# Computed net spin moment per atom, density of states near the Fermi level and mean nearest-neighbour distance of crystals of two elements

Here we turn to 14 crystals of two elements. Their net spin moment per atom, density of states near the Fermi level and mean nearest-neighbour distance, as listed in the table, come from calculations with rev-vdW-DF2 performed in VASP 6.6.1.

| crystal | net moment per atom (μB) | DOS within 0.2 eV of the Fermi level (states/eV per atom) | mean nearest-neighbour distance (Å) |
|---|---|---|---|
| MnO2 (Pnnm) | 0.0 | 0.215 | 1.883 |
| CrS2 (I-42d) | 0.7 | 0.473 | 2.172 |
| CrTe2 (P-3m1) | 0.8 | 0.508 | 2.683 |
| VO2 (P4_2/mnm) | 0.3 | 0.519 | 1.922 |
| MnS (rock salt) | 2.1 | 0.620 | 2.510 |
| MnTe (zinc blende) | 2.4 | 0.656 | 2.726 |
| VSe2 (R3m) | 0.1 | 0.707 | 2.484 |
| MnTe2 (CdI2 type) | 0.9 | 0.709 | 2.672 |
| FeTe (P4/nmm) | 1.0 | 0.723 | 2.567 |
| CoGe (CsCl type) | 0.4 | 0.749 | 2.529 |
| FeNi3 (Cu3Au type) | 1.2 | 0.785 | 2.485 |
| FeI3 (P6_3/mcm) | 0.3 | 0.854 | 2.614 |
| VCl3 (R-3) | 0.5 | 0.957 | 2.368 |
| FeNi (WC type) | 1.5 | 0.962 | 2.489 |

Within this set, FeNi shows the highest density of states near the Fermi level and MnO2 the lowest. In this set, knowing the net spin moment per atom of a crystal says little about its density of states near the Fermi level. The 4 crystals that contain iron have a mean density of states near the Fermi level of 0.831 states/eV per atom, compared with 0.611 states/eV per atom for the rest.